We calculate the lattice parameters a of 7 crystals of space group P-3m1 with r2SCAN+SOC, running the unnamed code, and collect the results in this table. The mean atomic mass does not come from the calculations. It follows directly from the formula.

```
crystal,mean atomic mass (u),a (Å)
Sc2TiN3,30,3.103
PdRu,104,2.725
La2O3,65,3.935
Sc2HfN3,52,3.184
Sc2ZrN3,37,3.200
RuMo,99,2.731
IrRu,147,2.719
```

Crystals with a higher mean atomic mass mostly have a smaller lattice parameter a. The tendency does not hold for La2O3 and Sc2TiN3. Although La2O3 has a higher mean atomic mass (65 u, against 30 u for Sc2TiN3), its lattice parameter a of 3.935 Å is larger than the 3.103 Å of Sc2TiN3. The lattice parameter a follows no steady trend as one element moves down its group: Sc2TiN3 3.103 Å, Sc2ZrN3 3.200 Å, Sc2HfN3 3.184 Å. La2O3 has the largest lattice parameter a in the table, at 3.935 Å, and IrRu has the smallest, at 2.719 Å.